Point defects in crystals that contain selenium compared by maximum atomic spin moment and maximum gap near the Fermi level

For 8 point defects in crystals that contain selenium, the maximum atomic spin moment and maximum gap near the Fermi level were calculated with VASP 6.6.1 at the SCAN level and are given in the table. Before the calculations, the structures were relaxed using PBEsol.

| crystal | crystal structure | defect | max. spin moment of an atom (μB) | max. gap near the Fermi level (eV) |
|---|---|---|---|---|
| NbCu3Se2S2 | Cmm2 | Nb vacancy, cell of 31 atoms | 0.2 | 0.9 |
| RbAuSe | Cmcm | Au-on-Se antisite, +1.6% biaxial strain in the (100) plane, cell of 24 atoms | 0.2 | 0.6 |
| LiInSe2 | I-42d | In vacancy, cell of 31 atoms | 0.2 | 1.9 |
| MgZnCd2Se4 | Cm | Bi-doped, cell of 32 atoms | 0.3 | 1.3 |
| Mg3TeSeS | P3m1 | Sb-doped, cell of 24 atoms | 0.3 | 0.3 |
| Mg4TeSe3 | P-43m | Bi-doped, cell of 32 atoms | 0.3 | 1.4 |
| Li2H2SeO5 | P2_1 | 10% N | 0.6 | 1.9 |
| BiSb3Te4Se2 | – | Ti-doped, sheet, cell of 20 atoms | 0.8 | 0.4 |

Of the crystals in the table, 3 contain tellurium. Their mean maximum gap near the Fermi level is 0.7 eV, while that of the others is 1.3 eV. The values show no clear connection between maximum atomic spin moment and maximum gap near the Fermi level.